**Results for point defects in crystals that contain tantalum, defect formation energy and gap between filled and empty levels**

The table below lists defect formation energy and gap between filled and empty levels for 6 point defects in crystals that contain tantalum, all calculated with LDA in GPAW.

```
crystal,crystal structure,defect,defect formation energy (eV),gap between filled and empty levels (eV)
TaSbO5,Pm,"O vacancy (next to 2 Sb and 1 Ta), cell of 27 atoms",4.0,0.717
Ba3SrTa2O9,P-3m1,"O vacancy (6-fold site), cell of 29 atoms",6.6,0.098
NaTaO3,P4/mbm,"H interstitial, cell of 31 atoms",2.7,0.987
TaAlSi2O8,I-4m2,"O interstitial, cell of 25 atoms",1.9,3.164
K2TaNbO6,P4/mmm,"K vacancy, cell of 29 atoms",4.9,0.000
LaYTa2O8,C2,"H interstitial, cell of 25 atoms",1.6,0.000
```

There's no obvious connection between gap between filled and empty levels and defect formation energy in these numbers.

Each defect is neutral, and the energies assume atoms are exchanged with the pure elements.